This table holds calculated Debye temperature, volume per atom and Poisson's ratio for 10 crystals that contain tungsten. The calculations used PET-OMat-S and were run in UPET 0.3.1.

```
crystal    structure  elastic Debye temperature (K)  volume per atom (Å³)  Poisson's ratio
MnWSi2          Amm2                         402.53                13.105             0.33
WMo8          I4/mmm                         426.22                15.832             0.30
Ta2CrWN2        P4mm                         482.66                11.917             0.28
WMoC            P3m1                         470.44                12.632             0.29
Cu4W            I4/m                         246.52                12.734             0.41
Hf2W3Si10       C2/m                         467.04                14.616             0.24
WMo3          P4/mmm                         415.09                15.883             0.30
CoNi2WSi8       P4mm                         489.97                13.754             0.31
Ta3W4Mo           Pm                         305.76                17.170             0.33
TiVW2N2       C222_1                         378.53                11.886             0.34
```

Of all crystals listed, Cu4W has the highest Poisson's ratio (0.41) and Hf2W3Si10 the lowest (0.24). In most cases, the crystal with the higher Poisson's ratio has the lower Debye temperature. Compare CoNi2WSi8 with Hf2W3Si10. The Poisson's ratio is 0.31 for CoNi2WSi8 and 0.24 for Hf2W3Si10. The Debye temperature is 489.97 K for CoNi2WSi8 and 467.04 K for Hf2W3Si10, so CoNi2WSi8 has the higher Debye temperature despite its higher Poisson's ratio.